### Films that contain nickel: density of states near the Fermi level and mean nearest-neighbour distance

Each row of the table belongs to one of 8 films that contain nickel and gives density of states near the Fermi level and mean nearest-neighbour distance, calculated with PBEsol in VASP.

```
crystal            crystal structure                    film  DOS within 0.2 eV of the Fermi level (states/eV per atom)  mean nearest-neighbour distance (Å)
CoNiCu(100)                     Imm2                   4.9 Å                                                        1.3                                 2.35
Co2Ni2Cu(001)                   Immm                  18.6 Å                                                        1.2                                 2.41
Zr2NiPt(001)                       –  8 Å, Ni at the surface                                                        1.0                                 2.59
FeNiB(110)                      Fmmm                   7.1 Å                                                        0.8                                 2.03
Zn2Ni3Sn2(001)                  C2/m                   4.7 Å                                                        0.8                                 2.43
Mn2CoNiP2(100)                Pmn2_1                   5.1 Å                                                        0.7                                 2.22
ZrNiP2(100)                   P4/nmm                   7.2 Å                                                        0.7                                 2.37
Al2InNiCu2(10-10)                  –  7 Å, In at the surface                                                        0.4                                 2.47
```

The density of states near the Fermi level does not follow the mean nearest-neighbour distance in any clear way across these crystals. For Co2Ni2Cu(001) and Zn2Ni3Sn2(001), similar values of mean nearest-neighbour distance, 2.41 Å and 2.43 Å, come with distinct values of density of states near the Fermi level, 1.2 states/eV per atom and 0.8 states/eV per atom.